Listed below are the electron affinity, ionisation energy and band gap of 8 films with (100) faces, as calculated with PW91 in GPAW 26.7.0. The geometries used here had been obtained beforehand by relaxation with PBE.

\begin{tabular}{lrrrrr}
\hline
crystal & crystal structure & film & electron affinity (eV) & ionisation energy (eV) & band gap (eV) \\
\hline
HfO2(100) & P4\_2/nmc & 9.0 Å & 1.990 & 5.080 & 3.090 \\
ZrO2(100) & P4\_2/nmc & 9.1 Å & 2.262 & 5.138 & 2.876 \\
Cu3I2Br(100) & Imm2 & 8.5 Å & 2.863 & 4.186 & 1.323 \\
AlBiO3(100) & C2/m & 11.8 Å & 3.480 & 5.960 & 2.479 \\
Ga5AsP4(100) & Imm2 & 3.9 Å & 3.699 & 5.590 & 1.891 \\
GaInAsP(100) & Pmn2\_1 & 8.3 Å & 3.979 & 5.210 & 1.230 \\
Sc2GeTe2Se2(100) & Imm2 & 8.5 Å & 4.128 & 4.694 & 0.565 \\
Al3Ga2As2P3(100) & Imm2 & 5.9 Å & 5.022 & 5.495 & 0.473 \\
\hline
\end{tabular}

Across the table, a larger band gap mostly coincides with a smaller electron affinity. Counter to the trend, AlBiO3(100) shows an electron affinity of 3.480 eV, which is larger than the 2.863 eV found for Cu3I2Br(100), even though AlBiO3(100) has the larger band gap (2.479 eV against 1.323 eV).